### Computed work function, surface energy, mean nearest-neighbour distance and density of states near the Fermi level for films that contain tin

We calculate the work function, surface energy, mean nearest-neighbour distance and density of states near the Fermi level of 10 films that contain tin with PBE, using GPAW, and collect the results in the table below.

| crystal | crystal structure | film | work function (eV) | surface energy (J/m²) | mean nearest-neighbour distance (Å) | DOS within 0.2 eV of the Fermi level (states/eV per atom) |
|---|---|---|---|---|---|---|
| CuPtSn2(010) | Pnnm | 3.6 Å | 4.335 | 0.734 | 2.652 | 0.44 |
| MgCu2SnSe4(100) | C2/m | 6.3 Å | 5.448 | 0.283 | 2.453 | 0.45 |
| NaSn2As2(11-20) | R-3m | 6.1 Å | 4.374 | 0.551 | 2.735 | 0.89 |
| GaSn(100) | I-4m2 | 11.1 Å | 4.090 | 0.295 | 2.857 | 0.52 |
| Mn3Sn(0001) | P6_3/mmc | 8.6 Å | 4.404 | 1.564 | 2.562 | 1.04 |
| LiAuSn(10-10) | P6_3/mmc | 8.2 Å | 4.526 | 0.869 | 2.830 | 0.31 |
| AuSn4(001) | Ccce | 10.0 Å | 4.289 | 0.410 | 2.822 | 0.46 |
| BaSn(001) | Cmcm | 7.1 Å | 2.782 | 0.513 | 3.296 | 1.04 |
| Cu2AgSn(010) | P2_1/m | 4.5 Å | 4.420 | 0.736 | 2.676 | 0.57 |
| SnGeSiC(11-20) | P3m1 | 5.6 Å | 4.887 | 0.914 | 2.063 | 0.35 |

The work function mostly decreases as the mean nearest-neighbour distance increases: a larger mean nearest-neighbour distance usually comes with a smaller work function. Compared with CuPtSn2(010), LiAuSn(10-10) has a larger mean nearest-neighbour distance (2.830 Å against 2.652 Å) but a larger work function (4.526 eV against 4.335 eV), contrary to the trend. With 5.448 eV, MgCu2SnSe4(100) tops the table in work function, and BaSn(001) comes last with 2.782 eV.